Table of formation energy and lattice parameter a, calculated with PBE in VASP, covering 13 crystals of space group Im-3m that contain silicon. Unlike the other columns, the mean atomic mass follows from the formula alone.

| crystal | mean atomic mass (u) | formation energy (eV/atom) | a (Å) |
|---|---|---|---|
| Tm3Ni6Si2 | 83 | -0.692 | 8.69 |
| Er3Ni6Si2 | 83 | -0.684 | 8.71 |
| Ho3Ni6Si2 | 82 | -0.674 | 8.73 |
| Zr4Fe6CoSi6 | 55 | -0.662 | 7.77 |
| V4Ir7Si6 | 101 | -0.527 | 7.87 |
| Dy3Co6Si2 | 82 | -0.463 | 8.71 |
| La4Ni6Rh6Si | 91 | -0.440 | 8.27 |
| Er4Mn7Si6 | 72 | -0.435 | 8.21 |
| Tb4Mn7Si6 | 70 | -0.410 | 8.28 |
| Ga3Ir4Si | 126 | -0.335 | 6.09 |
| Y3Fe6Si2 | 60 | -0.334 | 8.83 |
| La4Fe7Si6 | 66 | -0.307 | 8.40 |
| Ni3Si4Ge3 | 51 | -0.110 | 8.32 |

- The mean atomic mass does not follow the lattice parameter a in any obvious way across these crystals.
- The largest lattice parameter a in the table is that of Y3Fe6Si2 (8.83 Å), the smallest that of Ga3Ir4Si (6.09 Å).
- Matching lattice parameter a does not mean matching mean atomic mass here. La4Ni6Rh6Si (8.27 Å) has a mean atomic mass of 91 u, Ni3Si4Ge3 (8.32 Å) one of 51 u.